Listed below are 8 crystals that contain lithium with their density, mean nearest-neighbour distance and formation energy, as computed with PET-OMat-S in UPET. The mean atomic mass is not a result of the calculations. It follows from the chemical formula.

```
crystal             density (g/cm³)  mean nearest-neighbour distance (Å)  formation energy (eV/atom)  mean atomic mass (u)
Li7Mg (P-6m2)                   0.8                                3.044                      -0.019                  9.11
LiPd3Pt6 (Pm)                  16.4                                2.731                      -0.178                149.67
Li3Al2 (R-3m)                   1.5                                2.724                      -0.187                 14.96
Li2InSb (P4/mmm)                5.1                                2.981                      -0.331                 62.62
LiMg2Pd (Heusler)               3.9                                2.809                      -0.474                 40.49
Li12CrMoN8 (P-4m2)              2.7                                1.944                      -0.782                 15.60
Li2VSe2 (Fmm2)                  3.6                                2.523                      -0.792                 44.55
LiScS2 (R3m)                    2.1                                2.398                      -1.532                 29.00
```

Of the crystals listed, Li7Mg has the largest mean nearest-neighbour distance (3.044 Å) and Li12CrMoN8 the smallest (1.944 Å). A larger mean nearest-neighbour distance tends to accompany a higher formation energy, though not in every case. Li2InSb departs from this tendency: its mean nearest-neighbour distance is larger than that of LiPd3Pt6 (2.981 Å against 2.731 Å), yet its formation energy is lower (-0.331 eV/atom against -0.178 eV/atom).